Each row of the table is one of 7 crystals of space group Pc, with its minimum optical phonon frequency, minimum direct gap and lattice parameter a as obtained from PBEsol calculations in the unnamed code.

```
crystal    min. optical phonon at Γ (cm⁻¹)  minimum direct gap (eV)   a (Å)
Mg2SiGeN4                            168.0                     3.61  5.0852
ZrTiO4                               134.2                     2.97  4.9460
ZrSnO4                               127.1                     3.10  5.1470
HfTiO4                               126.6                     3.00  4.9325
PdPtCl4                               37.8                     1.25  5.6927
PdPtBr4                               32.3                     1.05  6.2306
PdPtI4                                32.2                     0.67  6.7697
```

- Looking at the minimum direct gap column, Mg2SiGeN4 comes out on top with 3.61 eV and PdPtI4 at the bottom with 0.67 eV.
- The minimum direct gap mostly follows the minimum optical phonon frequency, so that a higher minimum optical phonon frequency tends to come with a larger minimum direct gap.
- One exception is ZrTiO4 compared with ZrSnO4: its minimum optical phonon frequency is higher, 134.2 cm⁻¹ against 127.1 cm⁻¹, but its minimum direct gap of 2.97 eV is smaller than the 3.10 eV of ZrSnO4.
- Among the crystals, 3 contain palladium. Their mean minimum direct gap is 0.99 eV, compared with 3.17 eV for the remaining ones.